Here we collect work function and density of states near the Fermi level of 18 films that contain nickel, each value calculated with PBEsol using SIESTA. Before these calculations, another method, r2SCAN, relaxes the crystal structures.

```json
[
  {"crystal": "Ni2MoSi3(11-20)", "crystal structure": "R3m", "film": "3.7 Å", "work function (eV)": 4.500, "DOS within 0.2 eV of the Fermi level (states/eV per atom)": 0.632},
  {"crystal": "NiCu2Ag(110)", "crystal structure": "P4mm", "film": "3.8 Å", "work function (eV)": 4.705, "DOS within 0.2 eV of the Fermi level (states/eV per atom)": 0.972},
  {"crystal": "NiS(11-20)", "crystal structure": "R3m", "film": "9.4 Å", "work function (eV)": 5.357, "DOS within 0.2 eV of the Fermi level (states/eV per atom)": 0.543},
  {"crystal": "TaNi3(001)", "crystal structure": "Pmmn", "film": "9.0 Å", "work function (eV)": 4.171, "DOS within 0.2 eV of the Fermi level (states/eV per atom)": 0.631},
  {"crystal": "NiSi2(311)", "crystal structure": "fluorite", "film": "14.6 Å", "work function (eV)": 4.802, "DOS within 0.2 eV of the Fermi level (states/eV per atom)": 0.206},
  {"crystal": "TiNiSiGe(100)", "crystal structure": "Pmn2_1", "film": "3.8 Å", "work function (eV)": 4.439, "DOS within 0.2 eV of the Fermi level (states/eV per atom)": 0.588},
  {"crystal": "YNiC2(010)", "crystal structure": "Amm2", "film": "6.7 Å", "work function (eV)": 4.063, "DOS within 0.2 eV of the Fermi level (states/eV per atom)": 0.545},
  {"crystal": "NiPdSn4(101)", "crystal structure": "P4/mmm", "film": "14.6 Å", "work function (eV)": 4.108, "DOS within 0.2 eV of the Fermi level (states/eV per atom)": 0.460},
  {"crystal": "In2Ni3Bi2(001)", "crystal structure": "C2/m", "film": "10.2 Å", "work function (eV)": 3.768, "DOS within 0.2 eV of the Fermi level (states/eV per atom)": 0.498},
  {"crystal": "Ni3Sn3Bi(010)", "crystal structure": "Cm", "film": "8.2 Å", "work function (eV)": 4.325, "DOS within 0.2 eV of the Fermi level (states/eV per atom)": 0.685},
  {"crystal": "NbNi3(100)", "crystal structure": "Pmmn", "film": "8.4 Å", "work function (eV)": 4.601, "DOS within 0.2 eV of the Fermi level (states/eV per atom)": 0.747},
  {"crystal": "TlNi2S2(101)", "crystal structure": "I4/mmm", "film": "7.1 Å", "work function (eV)": 4.596, "DOS within 0.2 eV of the Fermi level (states/eV per atom)": 0.919},
  {"crystal": "Ti2NiPtSi2(100)", "crystal structure": "Pmn2_1", "film": "7.4 Å", "work function (eV)": 4.313, "DOS within 0.2 eV of the Fermi level (states/eV per atom)": 0.799},
  {"crystal": "Ni3Sn(111)", "crystal structure": "Cu3Au type", "film": "6.4 Å", "work function (eV)": 4.538, "DOS within 0.2 eV of the Fermi level (states/eV per atom)": 1.390},
  {"crystal": "HfNi3(0001)", "crystal structure": "R-3m", "film": "19.0 Å", "work function (eV)": 4.335, "DOS within 0.2 eV of the Fermi level (states/eV per atom)": 0.246},
  {"crystal": "TiNiSi4(101)", "crystal structure": "P4/mmm", "film": "12.6 Å", "work function (eV)": 4.853, "DOS within 0.2 eV of the Fermi level (states/eV per atom)": 0.499},
  {"crystal": "Al2CoNi(100)", "crystal structure": "P2_1", "film": "4.6 Å", "work function (eV)": 4.497, "DOS within 0.2 eV of the Fermi level (states/eV per atom)": 0.837},
  {"crystal": "Co2NiSi6(11-20)", "crystal structure": "P-3m1", "film": "3.8 Å", "work function (eV)": 4.590, "DOS within 0.2 eV of the Fermi level (states/eV per atom)": 0.515}
]
```

We find no clear link between the work function and the density of states near the Fermi level for these crystals. NiS(11-20) has the largest work function in the table, at 5.357 eV, and In2Ni3Bi2(001) the smallest, at 3.768 eV.